Calculations with PBE, run in CP2K, provide the effective electron mass and band gap of the 6 crystals of three elements in the table below. The crystal structures come from an earlier relaxation with r2SCAN. The mean atomic mass in the table follows from the formula rather than from the calculations.

| crystal | structure | electron mass (mₑ) | mean atomic mass (u) | band gap (eV) |
|---|---|---|---|---|
| Si22SnC | P1 | 0.282 | 31.19 | 0.524 |
| TaAgN2 | R-3m | 0.345 | 79.21 | 0.948 |
| CuBiBr4 | R-3m | 0.452 | 98.69 | 0.708 |
| AlPO4 | P3_121 | 0.529 | 20.33 | 5.920 |
| ZrHf3O8 | Pm-3m | 0.885 | 62.89 | 3.597 |
| ZrTiO4 | Pmmn | 0.930 | 33.85 | 2.219 |

The band gap ranges from 0.524 eV for Si22SnC to 5.920 eV for AlPO4. Crystals with a larger band gap mostly have a larger effective electron mass as well. AlPO4 runs against this tendency: its band gap is larger than that of ZrTiO4 (5.920 eV against 2.219 eV), yet its effective electron mass is smaller (0.529 mₑ against 0.930 mₑ). If we average over the 3 crystals that contain oxygen, we obtain a band gap of 3.912 eV. The remaining crystals give 0.727 eV.